## Lattice parameter a and density of crystals of space group Pm-3n

This table covers 12 crystals of space group Pm-3n. It gives their lattice parameter a and density, calculated with MACE-MPA-0. The program was MACE 0.3.16. The mean atomic mass is taken directly from the formula.

\begin{tabular}{lrrr}
\hline
crystal & mean atomic mass (u) & a (Å) & density (g/cm³) \\
\hline
V3Co & 53 & 4.6249 & 7.1 \\
Re3Ge & 158 & 4.8998 & 17.8 \\
V3Sb & 69 & 4.9476 & 7.5 \\
IrMo3 & 120 & 4.9571 & 13.1 \\
TcW3 & 162 & 4.9754 & 17.5 \\
GaW3 & 155 & 4.9967 & 16.5 \\
W3Mo & 162 & 5.0521 & 16.7 \\
Mo3Sn & 102 & 5.1039 & 10.2 \\
NbMo3 & 95 & 5.1419 & 9.3 \\
Nb3Ga & 87 & 5.1719 & 8.4 \\
Ta & 181 & 5.3068 & 16.1 \\
Zr3Hg & 119 & 5.5456 & 9.2 \\
\hline
\end{tabular}

The density and the mean atomic mass tend to rise together. A higher density usually comes with a higher mean atomic mass. An exception: Re3Ge has a higher density than Ta (17.8 g/cm³ against 16.1 g/cm³). Its mean atomic mass is lower all the same (158 u against 181 u). Ta is less dense than Re3Ge because its atoms take up more room. The volumes per atom are 18.68 Å³ and 14.70 Å³. This more than offsets the heavier atoms of Ta. The mean density is 16.9 g/cm³ for the 3 crystals that contain tungsten, and 11.0 g/cm³ for the rest.